Below are the minimum direct gap, ionisation energy and electron affinity for 11 films that contain oxygen, calculated with r2SCAN as implemented in GPAW 26.7.0. These calculations start from structures that had already been relaxed with LDA.

```
crystal,crystal structure,film,minimum direct gap (eV),ionisation energy (eV),electron affinity (eV)
HfO2(100),–,"9 Å, Hf at the surface",3.776,5.2,1.45
MgO(110),–,"8 Å, Mg at the surface",3.776,5.7,2.16
SiO2(110),rutile,14.7 Å,4.766,8.2,3.44
AlGa3O6(100),–,"12 Å, Al at the surface",3.512,7.0,3.51
ZrTiO4(100),I-4m2,7.7 Å,3.783,7.0,3.52
Ta2O5(110),Cmmm,11.0 Å,3.317,6.8,3.89
Ga3InO6(100),–,"12 Å, In at the surface",2.886,6.8,3.96
Mg3Cd2O5(110),–,"8 Å, Cd at the surface",1.369,5.4,4.06
Ga2O3(100),–,"12 Å, Ga at the surface",3.121,7.3,4.23
Hf3Sn2O10(100),–,"9 Å, Sn at the surface",1.248,5.6,4.62
GeO2(0001),P3_221,11.3 Å,3.760,8.6,4.88
```

There is a general tendency for the minimum direct gap to be smaller where the electron affinity is larger, with some exceptions. This does not hold for GeO2(0001) and Ga3InO6(100): the electron affinity of GeO2(0001) is larger (4.88 eV compared with 3.96 eV), but its minimum direct gap is larger, 3.760 eV against 2.886 eV. The minimum direct gap is largest for SiO2(110), at 4.766 eV, and smallest for Hf3Sn2O10(100), at 1.248 eV.